### Calculated maximum gap near the Fermi level, substitution energy and distance to the site's neighbours of boron-doped crystals

Set out below are the maximum gap near the Fermi level, substitution energy and distance to the site's neighbours of 9 boron-doped crystals. Every value was calculated with VASP, using PBEsol.

```
crystal	crystal structure	defect	max. gap near the Fermi level (eV)	substitution energy (eV)	mean distance to neighbours (Å)
TiSiC2	R3m	B-doped, cell of 28 atoms	0.8	2.33	2.074
C	Ia-3	B-doped, cell of 32 atoms	1.9	1.38	1.631
SnO2	P4_2/mnm	B-doped, cell of 24 atoms	1.3	2.69	2.091
BeTeO4	I-4	B-doped, cell of 30 atoms	2.4	0.91	1.479
SiO2	P4_12_12	B-doped, cell of 24 atoms	5.4	4.05	1.455
Si3Ge3N8	Pm	B-doped, cell of 28 atoms	3.3	3.07	1.631
CdGeP2	I-42d	B-doped, cell of 32 atoms	1.0	0.88	2.009
Si9Ge	I-4	B-doped, cell of 30 atoms	0.3	0.71	2.053
SiSn	zinc blende	B-doped, cell of 32 atoms	0.3	0.63	2.083
```

The 3 crystals that contain oxygen have a mean maximum gap near the Fermi level of 3.0 eV, the remainder one of 1.3 eV. A higher substitution energy tends to accompany a larger maximum gap near the Fermi level in this table. Compare B-doped TiSiC2 with B-doped BeTeO4. With 2.33 eV against 0.91 eV, B-doped TiSiC2 has a higher substitution energy, yet its maximum gap near the Fermi level of 0.8 eV is smaller than the 2.4 eV of B-doped BeTeO4.

The defects are neutral, and their energies refer to atoms exchanged with the pure elements.